**Mean nearest-neighbour distance and density of crystals of space group P6_3mc**

The table below gives the mean nearest-neighbour distance and density for 11 crystals of space group P6_3mc, all of them calculated with PET-OMAD-S in UPET 0.3.1.

```
crystal	mean nearest-neighbour distance (Å)	density (g/cm³)
CuCSN	1.47	3.0
MgHgPtSi	2.64	10.6
TaGeC2	2.02	8.8
NbSiC2	1.95	4.9
MgZn2O3	1.97	4.7
HfSiC2	1.95	7.3
Mg2Ni3O8	1.88	4.6
Cd2SeS	2.55	5.3
HfTaAlC	2.36	11.0
KHgSb	3.01	5.2
K2NaSb	3.27	2.4
```

I find the largest mean nearest-neighbour distance for K2NaSb (3.27 Å) and the smallest mean nearest-neighbour distance for CuCSN (1.47 Å). The mean nearest-neighbour distance and the density show no consistent relation across these crystals.